Calculated values, PET-OMat-S in UPET: elastic constant C44 and Young's modulus for 18 crystals of four elements, one row per crystal.

| crystal | structure | C44 (GPa) | Young's modulus (GPa) |
|---|---|---|---|
| Sc2TaNbN4 | P-6m2 | 189.10 | 461.0 |
| AlRhRuW | P4mm | 147.09 | 309.3 |
| Ba2TaFeO6 | P4/mmm | 96.51 | 226.3 |
| Al4CoNiPt2 | I4mm | 89.88 | 132.4 |
| Sc3Al2InN6 | P31m | 70.71 | 161.3 |
| CoPdRu2Si8 | R3m | 55.09 | 104.1 |
| AlGa4P3N2 | R3m | 49.48 | 136.8 |
| Ba2La2CuO6 | I4/mmm | 37.03 | 107.0 |
| In2CoNiBi2 | R3m | 34.34 | 70.7 |
| BeCu2GeTe4 | I-4 | 34.15 | 65.1 |
| NiCuAg4Sn2 | P-4m2 | 31.39 | 49.1 |
| BaSrIn4As4 | P-3m1 | 28.65 | 66.7 |
| TaGaCu4O8 | I-4m2 | 25.91 | 87.4 |
| Cu2AuPdSn2 | I4mm | 24.27 | 65.9 |
| HfWSiC | R3m | 18.07 | 103.4 |
| Zn3Hg5Se7S | R3m | 16.73 | 48.2 |
| Mg2Cd4SeS5 | P3m1 | 15.77 | 46.5 |
| Cs4AuRhC4 | P-3m1 | 2.51 | 26.9 |

The elastic constant C44 runs from 2.51 GPa for Cs4AuRhC4 up to 189.10 GPa for Sc2TaNbN4. The Young's modulus and the elastic constant C44 tend to rise together in this table, although a few rows break the pattern.

HfWSiC and BeCu2GeTe4 do not fit the trend: Young's modulus 103.4 GPa against 65.1 GPa, yet elastic constant C44 18.07 GPa against 34.15 GPa, so the elastic constant C44 of HfWSiC is lower. Mean elastic constant C44: 103.84 GPa over the 3 crystals that contain tantalum, 43.68 GPa over all others.